I used CP2K with LDA to calculate the volume per atom and minimum optical phonon frequency of 9 crystals of space group Pmm2. The table collects the results.

```
crystal    volume per atom (Å³)  min. optical phonon at Γ (cm⁻¹)
Cr2SbIBr2                25.118                             59.3
CdHgSeS                  26.162                             29.3
Cu3Ag3Sn2                15.795                             57.6
ZnSn3O4                  16.650                             65.1
ZrSiGe2                  19.130                            -75.9
Al3BAs2P2                18.750                             75.3
TiSnPb2O6                12.732                            -26.4
GaInBiP                  27.420                             32.0
HgPb3Te3S                30.089                             24.4
```

I see no clear relation between the minimum optical phonon frequency and the volume per atom in this table. Volumes from LDA are usually slightly smaller than measured ones, which makes the densities slightly too high. I list imaginary phonon frequencies as negative numbers in this table. Wherever one appears, the structure is not stable in the form given.